We take 17 crystals that contain beryllium and compare their band gap, density, volume per atom and effective electron mass, calculated with r2SCAN+D3(BJ) using GPAW 26.7.0.

```
crystal	band gap (eV)	density (g/cm³)	volume per atom (Å³)	electron mass (mₑ)
LiBe2BO3F2 (R32)	7.362	2.5	8.8	0.652
BeBr2 (Ibam)	5.949	3.5	26.5	0.550
ZnBe2CdTeSe3 (Pmm2)	1.567	5.3	22.1	0.224
MgBeC (half-Heusler)	1.286	2.6	9.8	0.286
ZnBeS2 (P3m1)	3.594	3.4	16.7	0.635
Be2IBr3 (Cm)	5.415	3.7	29.0	0.553
BeCd2Se3 (P3m1)	1.486	5.4	24.3	0.140
Zn2Be2TeSe3 (Pmm2)	2.109	5.1	20.8	0.304
MgBe7C4 (P-43m)	1.329	2.5	7.5	0.286
Be2C (antifluorite)	1.521	2.5	6.7	0.291
Be4I5Br3 (P1)	4.740	3.9	32.1	0.873
CaBe2P2 (P-3m1)	0.999	2.5	15.8	0.418
BeI2 (Ibam)	4.274	4.2	34.6	0.882
CsBe2BO3F2 (R32)	6.857	3.4	13.4	0.505
Mg3BeC2 (Pn-3m)	1.071	2.5	11.6	0.262
Be2BrCl3 (Cm)	6.630	2.5	22.8	0.597
BeS (zinc blende)	3.570	2.4	14.3	0.362
```

Looking at band gap, the range runs from 0.999 eV for CaBe2P2 up to 7.362 eV for LiBe2BO3F2. Sort by effective electron mass and the band gap mostly climbs along, though a few crystals step out of line. Take CaBe2P2 and ZnBe2CdTeSe3: the effective electron mass is larger for CaBe2P2 (0.418 mₑ against 0.224 mₑ), but the band gap is smaller (0.999 eV against 1.567 eV). Split the table: the 4 crystals that contain carbon average 1.302 eV in band gap, the remaining ones 4.196 eV.